Crystals that contain nitrogen: band gaps

The values in the following table are the band gaps of 11 crystals that contain nitrogen. I obtained them from r2SCAN calculations carried out in GPAW. The structures used here had been relaxed beforehand with PBE, not with the method of the calculations themselves. Mean atomic masses are taken from the formula of each crystal. They are not calculated results.

```
crystal     structure  mean atomic mass (u)  band gap (eV)
LiAlSi2N4         I-4                 18.27           3.88
GaAlN2          F-43m                 31.18           3.19
ScBN2            P3m1                 20.95           2.42
ScGaN2           C2/m                 35.67           1.62
Be2AlN2Cl       P-6m2                 18.08           1.46
ScN          P6_3/mmc                 29.48           0.84
Cs2Zn3TeN2     P6/mmm                 77.20           0.70
InN          wurtzite                 64.41           0.00
AlGa2PN2           Cm                 37.57           0.00
GaIn2As2N        P3m1                 77.20           0.00
Ga3As2N          P3m1                 62.17           0.00
```

Averaged over the 4 crystals that contain aluminium, the band gap comes to 2.13 eV, against 0.80 eV for the rest. I see a general tendency for the mean atomic mass to be lower in crystals whose band gap is larger. The mean atomic mass of GaAlN2 is higher than that of Be2AlN2Cl (31.18 u against 18.08 u), even though GaAlN2 has the larger band gap (3.19 eV against 1.46 eV). Likewise, Cs2Zn3TeN2 runs against the tendency when set beside AlGa2PN2: its band gap is larger (0.70 eV against 0.00 eV), while its mean atomic mass is higher (77.20 u against 37.57 u).